## Computed maximum atomic spin moments across crystals that contain rhodium

Below are 8 crystals that contain rhodium with their maximum atomic spin moments, as calculated in VASP with SCAN. All geometries were relaxed with PBE beforehand. Unlike the other columns, the mean atomic mass needs no calculation beyond the formula.

| crystal | structure | max. spin moment of an atom (μB) | mean atomic mass (u) |
|---|---|---|---|
| Pt2RhIrO8 | Immm | 0.5 | 67.77 |
| FeRhBiAs | P3m1 | 2.7 | 110.66 |
| NdRh2As2 | P4/nmm | 2.8 | 99.98 |
| Fe5CuRh4 | P4/m | 3.4 | 75.44 |
| Fe5CoRh4 | P4/m | 3.4 | 74.98 |
| Fe5NiRh4 | P4/m | 3.4 | 74.96 |
| Fe5Rh4Ir | P4/m | 3.4 | 88.31 |
| MnRh | CsCl type | 3.9 | 78.92 |

In terms of maximum atomic spin moment, Pt2RhIrO8 sits at the low end with 0.5 μB and MnRh at the high end with 3.9 μB. There is no clear pattern linking the mean atomic mass to the maximum atomic spin moment in this table.